### The change in volume per atom, distance to the site's neighbours and gap between filled and empty levels of molybdenum-doped crystals

The table below gives the change in volume per atom, distance to the site's neighbours and gap between filled and empty levels of 8 molybdenum-doped crystals, calculated with PBE+D3(BJ) in GPAW.

```
crystal  crystal structure                                                                defect  change in volume (%)  mean distance to neighbours (Å)  gap between filled and empty levels (eV)
BiF5                  I4/m                                            Mo-doped, cell of 24 atoms                 -1.99                            1.841                                     0.000
WSeS                  P3m1                                            Mo-doped, cell of 36 atoms                 -0.06                            2.421                                     0.714
WS2               P6_3/mmc  Mo-doped, +2.4% biaxial strain in the (0001) plane, cell of 24 atoms                 -0.08                            2.424                                     0.685
W3SeS5                  Cm                                            Mo-doped, cell of 27 atoms                 -0.10                            2.429                                     0.876
W4Te3S5               P3m1                                            Mo-doped, cell of 36 atoms                 -0.05                            2.436                                     0.000
W4Se3S5               P3m1                                            Mo-doped, cell of 36 atoms                 -0.05                            2.465                                     0.473
W4Se5S3               P3m1                                            Mo-doped, cell of 36 atoms                 -0.05                            2.520                                     0.705
WTeSe                P-6m2                                            Mo-doped, cell of 24 atoms                 -0.05                            2.696                                     0.739
```

Of the crystals listed, 5 contain selenium. Their mean change in volume per atom is -0.06 %, compared with -0.71 % for the others. There is a general tendency for a larger change in volume per atom to be accompanied by a larger distance to the site's neighbours. The tendency does not hold for Mo-doped WSeS and Mo-doped W3SeS5. Here the crystal with the larger change in volume per atom, Mo-doped WSeS (-0.06 % against -0.10 %), has the smaller distance to the site's neighbours (2.421 Å against 2.429 Å).